### Computed lattice parameter b, volume per atom and effective electron mass of crystals of space group Pmmm

For 8 crystals of space group Pmmm, the table gives the lattice parameter b, volume per atom and effective electron mass, as calculated with r2SCAN in the unnamed plane-wave code.

| crystal | b (Å) | volume per atom (Å³) | electron mass (mₑ) |
|---|---|---|---|
| Ti2GeSnO8 | 6.5118 | 10.581 | 0.65 |
| BaSrHfTiO6 | 5.7127 | 13.291 | 0.71 |
| SrCaHfSnO6 | 5.7374 | 13.470 | 0.35 |
| SrHfSnPbO6 | 5.7747 | 13.743 | 0.53 |
| BaSrHfSnO6 | 5.8112 | 13.995 | 0.36 |
| BaSrZrSnO6 | 5.8305 | 14.140 | 0.40 |
| Sn2Pb2N3F3 | 4.1786 | 14.643 | 0.18 |
| Cs2Pb2I3Br3 | 6.1652 | 46.455 | 0.19 |

The volume per atom tends to be smaller where the effective electron mass is larger. An exception: the effective electron mass of BaSrZrSnO6 is larger than that of SrCaHfSnO6 (0.40 mₑ against 0.35 mₑ), but its volume per atom is larger (14.140 Å³ against 13.470 Å³). Of the crystals, 3 contain lead. Their mean effective electron mass is 0.30 mₑ, against 0.49 mₑ for the others.